We calculated the net spin moment per atom and volume per atom of 6 crystals that contain gadolinium with LDA+U, using VASP 6.6.1, and the results are collected in the following table.

```
crystal	structure	net moment per atom (μB)	volume per atom (Å³)
GdBi	rock salt	3.51	30.495
GdSb	rock salt	3.51	28.746
GdAs	rock salt	3.50	24.005
GdIn3	Cu3Au type	1.78	23.317
GdP	rock salt	3.50	22.298
Gd2O3	P-3m1	2.80	13.619
```

For most of the crystals, a larger volume per atom goes together with a larger net spin moment per atom. One departure from the trend involves GdIn3 and GdP: GdIn3 has the larger volume per atom of the two (23.317 Å³ versus 22.298 Å³) but the smaller net spin moment per atom (1.78 μB versus 3.50 μB).